We calculate the elastic constant C44, density of states near the Fermi level and c-axis Drude plasma energy of 9 crystals of four elements with PBEsol in the unnamed plane-wave code, and the following table reports the results.

| crystal | structure | C44 (GPa) | DOS within 0.2 eV of the Fermi level (states/eV per atom) | c-axis Drude plasma energy (eV) |
|---|---|---|---|---|
| ZrNb2CN2 | P3m1 | 221.03 | 0.406 | 7.2 |
| Zr2HfCN2 | P-3m1 | 196.67 | 0.284 | 6.3 |
| TiTaNbC3 | I4mm | 188.04 | 0.323 | 6.5 |
| WMoSi2Ge2 | P4/mmm | 182.45 | 0.145 | 3.0 |
| TaWMoAs3 | R3 | 176.87 | 0.575 | 5.5 |
| NbAlCuAg | P4mm | 103.55 | 0.300 | 3.9 |
| TiAlAgRu | I-4m2 | 68.75 | 0.663 | 3.7 |
| HfTiPC | P3m1 | 51.34 | 0.586 | 3.5 |
| Ga2SbAsN2 | P3m1 | 44.54 | 0.151 | 0.6 |

The elastic constant C44 and the c-axis Drude plasma energy largely move together: where the elastic constant C44 is higher, the c-axis Drude plasma energy is usually higher too. WMoSi2Ge2 and NbAlCuAg depart from the trend. With an elastic constant C44 of 182.45 GPa, WMoSi2Ge2 exceeds NbAlCuAg (103.55 GPa), yet the c-axis Drude plasma energy of WMoSi2Ge2, 3.0 eV, is lower than that of NbAlCuAg, 3.9 eV. ZrNb2CN2 shows the highest c-axis Drude plasma energy in the table (7.2 eV), while Ga2SbAsN2 shows the lowest (0.6 eV).